For 7 crystals of three elements, the table gives the density, elastic constant C11, Poisson's ratio and Debye temperature obtained from EAM calculations in LAMMPS 22 Jul 2025.

```
crystal            density (g/cm³)  C11 (GPa)  Poisson's ratio  elastic Debye temperature (K)
CuPtMo6 (Pm-3)               11.01      406.7            0.306                          400.4
NiCu6Pt (P4/mmm)             11.33      189.6            0.322                          337.1
Fe5Co4Pd (P4/m)               8.83      281.9            0.340                          404.7
Fe8CoNi3 (P-3m1)              8.25      240.7            0.366                          326.3
AlCu2Pt (I-4m2)              11.02      161.3            0.370                          258.3
Fe2Co3Pt3 (P-4m2)            14.67      242.4            0.377                          279.6
Fe2CoPt (P-6m2)              12.81      224.1            0.398                          258.6
```

- Of all entries, Fe5Co4Pd shows the highest Debye temperature and AlCu2Pt the lowest, with 404.7 K and 258.3 K respectively.
- Crystals with a higher Poisson's ratio mostly have a lower Debye temperature.
- With a Poisson's ratio of 0.340, Fe5Co4Pd exceeds CuPtMo6 (0.306) in this respect, yet the Debye temperature of Fe5Co4Pd, 404.7 K, is higher than that of CuPtMo6, 400.4 K.